Below are 14 films that contain sodium with their band gap, mean nearest-neighbour distance and surface energy. I computed every value in GPAW at the PBE level.

| crystal | crystal structure | film | band gap (eV) | mean nearest-neighbour distance (Å) | surface energy (J/m²) |
|---|---|---|---|---|---|
| NaMo3Se3(0001) | P6_3/m | 11.3 Å | 0.00 | 2.66 | 0.880 |
| NaBi(110) | P4/mmm | 7.3 Å | 0.00 | 3.41 | 0.387 |
| NaNbS2(10-10) | P6_3/mmc | 8.9 Å | 0.00 | 2.55 | 1.171 |
| Na2Au3(100) | Immm | 7.1 Å | 0.00 | 2.84 | 0.599 |
| NaTl(110) | CsCl type | 8.1 Å | 0.00 | 3.28 | 0.336 |
| Na6PbO5(100) | I4mm | 7.8 Å | 0.17 | 2.21 | 0.781 |
| NaAuTe(11-20) | P6_3/mmc | 7.1 Å | 1.43 | 2.79 | 0.200 |
| KNaTe(001) | Pnma | 18.8 Å | 1.83 | 3.23 | 0.267 |
| Na2S(110) | antifluorite | 13.9 Å | 2.24 | 2.79 | 0.384 |
| NaLiAl2S4(11-20) | P3m1 | 7.7 Å | 2.42 | 2.30 | 0.072 |
| NaVO3(001) | C2/c | 5.6 Å | 3.13 | 1.82 | 0.324 |
| NaBr(110) | rock salt | 6.4 Å | 3.39 | 2.95 | 0.273 |
| CsNaF2(11-20) | R-3m | 5.7 Å | 4.02 | 2.47 | 0.189 |
| Na2ClF(110) | P4/mmm | 13.3 Å | 4.98 | 2.50 | 0.032 |

As a rule, the surface energy is lower where the band gap is larger, though not in every case. Na6PbO5(100) has a larger band gap than NaTl(110) (0.17 eV against 0.00 eV), yet its surface energy is higher (0.781 J/m² against 0.336 J/m²). The surface energy is highest for NaNbS2(10-10), at 1.171 J/m², and lowest for Na2ClF(110), at 0.032 J/m².